The table lists the volume per atom, net spin moment per atom outside the frozen 4f shells and formation energy of 11 crystals that contain iron, calculated with PBE in VASP.

```
crystal        structure  volume per atom (Å³)  net moment per atom, without frozen 4f (μB)  formation energy (eV/atom)
Tb10Ga4Fe3Ru3         R3                  21.6                                         0.00                       -0.34
PrFe3Ni7            R-3c                  13.7                                         1.08                        0.16
Dy4Fe7P2            Pbam                  16.7                                         1.15                       -0.26
Sm5Ho3Fe2Au2       F-43m                  24.8                                         0.00                       -0.25
Ho3Fe4Ge4           Immm                  17.1                                         0.00                       -0.50
SmFe6S8              R-3                  15.7                                         0.73                       -0.90
TmMn3FeC          P6/mmm                  12.6                                         1.10                       -0.06
Sm4InFe            F-43m                  26.9                                         0.01                       -0.16
TbAl7Fe5            Imm2                  14.5                                         0.65                       -0.39
TbFe10Ge2         P4/nmm                  13.2                                         1.65                       -0.14
Pr4Fe3Sb8          I-42m                  25.9                                         0.16                       -0.61
```

Volume per atom and net spin moment per atom outside the frozen 4f shells mostly move in opposite directions here. One exception: Pr4Fe3Sb8 has a larger volume per atom than Ho3Fe4Ge4 (25.9 Å³ against 17.1 Å³), while its net spin moment per atom outside the frozen 4f shells is larger (0.16 μB against 0.00 μB). The volume per atom is largest for Sm4InFe (26.9 Å³) and smallest for TmMn3FeC (12.6 Å³). Averaged over the 3 crystals that contain samarium, the volume per atom is 22.5 Å³. The remaining crystals average 16.9 Å³.

Calculations of this kind do not show whether all of these crystals can be made, and some exist only on paper.